This table reports the minimum direct gap and effective electron mass of 11 crystals of three elements, calculated with RPBE using Quantum ESPRESSO. Structural relaxation had been carried out separately with PBE, prior to the calculations reported here.

| crystal | minimum direct gap (eV) | electron mass (mₑ) |
|---|---|---|
| AlInO3 (R32) | 2.7 | 0.26 |
| Ga3AlN4 (Pm) | 2.3 | 0.21 |
| ScInN2 (R-3m) | 2.4 | 0.74 |
| ScTaO4 (P2_1/c) | 3.8 | 1.44 |
| Al3InAs4 (P-43m) | 1.2 | 0.09 |
| Mg2Hf3O8 (P6_3mc) | 4.8 | 1.57 |
| Al2AsP (R3m) | 2.2 | 0.33 |
| ScInO3 (R32) | 3.1 | 0.37 |
| Si5GeN8 (Pm) | 4.2 | 0.48 |
| SnSiO4 (F-43m) | 2.9 | 0.48 |
| PbClF (P4/nmm) | 3.6 | 0.48 |

Crystals with a larger effective electron mass tend to have a larger minimum direct gap as well. One deviation concerns ScInN2 and ScInO3, where the effective electron mass is larger for ScInN2 (0.74 mₑ, compared with 0.37 mₑ for ScInO3) but the minimum direct gap of ScInN2 (2.4 eV) is smaller than that of ScInO3 (3.1 eV). The 4 crystals that contain aluminium have a mean minimum direct gap of 2.1 eV, compared with 3.5 eV for the rest.